Using PBE+U as implemented in VASP 6.6.1, we obtain the net spin moment per atom and volume per atom of 12 crystals that contain oxygen, shown in the table. The mean atomic mass is fixed by the formula and needs no calculation.

```
crystal,structure,net moment per atom (μB),volume per atom (Å³),mean atomic mass (u)
K2VSi3O9,R3,0.067,14.8,23.83
Ca4CrO6,C2/c,0.182,12.7,28.03
AlFe2O4,spinel,1.286,10.4,28.95
SrCa3Cr4O12,Pm,0.000,11.1,30.39
Na2Co3PdO6,C2/m,0.250,14.5,35.43
CrCo2SbO6,Cmcm,0.500,13.6,38.76
RbNaCoO2,C2/c,0.000,16.4,39.88
GaInCo2O5,P6_3/mmc,0.000,12.2,42.49
NbVCd2O7,Ima2,0.000,12.7,43.70
La2NiO4,Cmce,0.000,13.9,57.22
Ba3TaMnO7,Aea2,0.333,15.4,63.32
Ba2EuWO6,C2/m,0.700,16.3,70.65
```

Across the table, the volume per atom does not follow the net spin moment per atom in any clear way.